Computed density, formation energy, Fermi velocity and density of states near the Fermi level for a set of crystals that contain carbon

The following table summarises calculated density, formation energy, Fermi velocity and density of states near the Fermi level for 10 crystals that contain carbon, obtained with revTPSS in VASP.

| crystal | structure | density (g/cm³) | formation energy (eV/atom) | mean Fermi velocity (×10⁵ m/s) | DOS within 0.2 eV of the Fermi level (states/eV per atom) |
|---|---|---|---|---|---|
| HfNbC2 | P4/mmm | 10.491 | -0.93 | 7.09 | 0.295 |
| TiTaCN | R3m | 10.191 | -1.20 | 6.78 | 0.329 |
| TiNbCN | R3m | 6.661 | -1.20 | 6.38 | 0.340 |
| HfWSiC | R3m | 11.933 | -0.40 | 3.90 | 0.418 |
| W2C | CdI2 type | 17.083 | -0.01 | 6.95 | 0.468 |
| HfTaSiC | R3m | 11.444 | -0.65 | 4.67 | 0.544 |
| HfVSiC | R3m | 8.371 | -0.59 | 3.29 | 0.579 |
| HfTiPC | P3m1 | 8.110 | -0.94 | 3.00 | 0.580 |
| TaWC2 | Pmm2 | 14.901 | -0.27 | 3.75 | 0.608 |
| HfTaC | P3m1 | 14.011 | -0.69 | 3.06 | 0.918 |

The formation energy and the density broadly rise together. Where the formation energy is higher, the density is usually higher too. A counterexample is provided by HfVSiC, whose formation energy of -0.59 eV/atom is higher than the -0.93 eV/atom of HfNbC2, while its density of 8.371 g/cm³ is lower than that of HfNbC2, which is 10.491 g/cm³.

Averaged over the 3 crystals that contain tungsten, the density is 14.639 g/cm³, compared with 9.897 g/cm³ for the others. At 17.083 g/cm³, the density of W2C is highest among these crystals, and at 6.661 g/cm³, that of TiNbCN is lowest. It should be kept in mind that such calculations say nothing about whether each of these crystals can be made. Some are known only on paper.